The refractive index at 589 nm, mean nearest-neighbour distance and extinction coefficient at 193 nm of 6 crystals of three elements were calculated with SCAN+rVV10 in VASP and are tabulated below. The mean atomic mass is not a calculated result but follows from the chemical formula.

| crystal | mean atomic mass (u) | refractive index at 589 nm | mean nearest-neighbour distance (Å) | extinction coefficient at 193 nm |
|---|---|---|---|---|
| Li2AlRh (F-43m) | 35.9 | 1.8 | 2.56 | 1.2 |
| Li2GaRh (F-43m) | 46.6 | 1.7 | 2.55 | 1.1 |
| CaHF (P4/nmm) | 20.0 | 1.7 | 2.35 | 0.7 |
| CaHF (half-Heusler) | 20.0 | 1.7 | 2.35 | 0.7 |
| CaHF (P4_222) | 20.0 | 1.7 | 2.34 | 0.6 |
| CaHF (P-43m) | 20.0 | 1.7 | 2.34 | 0.3 |

The extinction coefficient at 193 nm ranges from 0.3 for CaHF (P-43m) to 1.2 for Li2AlRh. Crystals with a higher extinction coefficient at 193 nm generally have a larger mean nearest-neighbour distance.